Table of shear modulus and elastic constant C44 for crystals of space group I4/mmm

For 18 crystals of space group I4/mmm, I computed the shear modulus and elastic constant C44 with the unnamed code at the PBEsol level, and the results are collected in the following table.

```
crystal    shear modulus (GPa)  C44 (GPa)
Rb2AgPdF6                17.93         14
AgAuSn                   24.77         28
TaNb6                    32.52         21
HfH2                     35.34         44
TaAl2Ru                  53.08         80
AlCu8                    56.36         92
ThAl8Pd4                 74.71         64
Pd8Mo                    78.98        111
Ta8W                     79.03         80
V7Ir                     81.34         65
YFe2Si2                  87.50         96
Sc2GaC2                  92.55         74
TiCo2Si2                 97.92         90
TaPd3                   100.11        129
Al3Fe2                  105.57        142
NbAl3                   110.36        110
Sc2PC2                  111.75        104
Hf4CN2                  124.40        131
```

A higher shear modulus usually goes together with a higher elastic constant C44 in this table. The tendency does not hold for TiCo2Si2 and Pd8Mo. The shear modulus is 97.92 GPa for TiCo2Si2 and 78.98 GPa for Pd8Mo, so it is higher for TiCo2Si2, whereas the elastic constant C44 of TiCo2Si2 (90 GPa) is lower than that of Pd8Mo (111 GPa). At 124.40 GPa, the shear modulus of Hf4CN2 is the highest in the set. The lowest shear modulus belongs to Rb2AgPdF6, with 17.93 GPa.